Here are density, mean nearest-neighbour distance and formation energy for 10 crystals of space group C222. The calculations used MACE-MPA-0 and were carried out in MACE. The mean atomic mass follows directly from the formula of each crystal.

```
crystal	density (g/cm³)	mean atomic mass (u)	mean nearest-neighbour distance (Å)	formation energy (eV/atom)
CuSn8Sb	7.0	113	2.83	0.0581
Al4Ni2W3	10.2	86	2.55	0.0182
Ta2NbSi6	7.9	69	2.59	-0.5112
BaCaAl2Ga6	4.9	65	2.77	-0.3739
Ta2CrSi6	7.8	65	2.52	-0.4046
Al4Ga2SbAs4P	4.1	58	2.46	-0.3951
ZrHf2TiO8	6.3	52	2.02	-3.5328
ZrHf2SiO8	6.5	50	1.93	-3.3406
Mg5Ga2In	3.6	47	3.05	-0.0727
Ti2GeO6	2.5	29	1.78	-2.7171
```

Where the formation energy is higher, the mean nearest-neighbour distance is usually larger too. Compare Al4Ni2W3 with BaCaAl2Ga6. The formation energy of Al4Ni2W3, 0.0182 eV/atom, is higher than the -0.3739 eV/atom of BaCaAl2Ga6. The mean nearest-neighbour distance of Al4Ni2W3, 2.55 Å, is smaller than the 2.77 Å of BaCaAl2Ga6. This goes against the tendency. The formation energy ranges from -3.5328 eV/atom for ZrHf2TiO8 to 0.0581 eV/atom for CuSn8Sb.